We calculated the minimum direct gaps of 7 crystals that contain selenium. The method was HLE17, and the program was VASP. The atomic positions and cell shapes were taken from a prior HSE06+D3 relaxation. The mean atomic mass is derived from the formula of each crystal. It is not an output of the calculations.

```
crystal   structure  mean atomic mass (u)  minimum direct gap (eV)
Se2C           Pnma                 56.65                    2.906
Se2C       P4_2/mnm                 56.65                    2.778
HfSe2     CdI2 type                112.14                    1.605
GaSe            R3m                 74.35                    1.502
MoSe2           R3m                 84.63                    1.430
InSe          P-6m2                 96.90                    0.935
W2TeSe2S       P3m1                114.21                    0.603
```

There is an inverse tendency between minimum direct gap and mean atomic mass. Crystals with a larger minimum direct gap mostly show a lower mean atomic mass. An example against the trend is HfSe2. Its minimum direct gap of 1.605 eV exceeds the 1.430 eV of MoSe2. Its mean atomic mass of 112.14 u is nonetheless higher than that of MoSe2, which is 84.63 u. Of all crystals listed, Se2C (Pnma) has the largest minimum direct gap (2.906 eV). W2TeSe2S has the smallest minimum direct gap (0.603 eV).